Listed here are 14 crystals of space group P-31m with their elastic constant C33 and Young's modulus, all calculated with MACE-MPA-0 using MACE.

| crystal | C33 (GPa) | Young's modulus (GPa) |
|---|---|---|
| AuPdSn2 | 158.70 | 58.81 |
| BaNb2O6 | 93.62 | 91.42 |
| SnSb2O6 | 97.35 | 96.21 |
| CaPbSb4O12 | 103.64 | 123.80 |
| PbAs2O6 | 136.26 | 134.85 |
| LiInPb2O6 | 171.92 | 136.51 |
| LiScPb2O6 | 189.76 | 155.17 |
| MnP2O6 | 252.63 | 225.83 |
| Mo2N | 401.80 | 227.11 |
| W2N | 350.09 | 238.50 |
| Ta2N | 450.27 | 285.13 |
| Cr2N | 400.07 | 291.45 |
| Ni2Rh7 | 458.33 | 322.78 |
| HfNb5N6 | 620.75 | 391.50 |

Crystals with a higher Young's modulus tend to have a higher elastic constant C33 as well. One departure from the tendency involves SnSb2O6 and AuPdSn2. Although SnSb2O6 has the higher Young's modulus of the two, at 96.21 GPa against 58.81 GPa, its elastic constant C33 of 97.35 GPa is lower than the 158.70 GPa of AuPdSn2. The elastic constant C33 ranges from 93.62 GPa for BaNb2O6 to 620.75 GPa for HfNb5N6.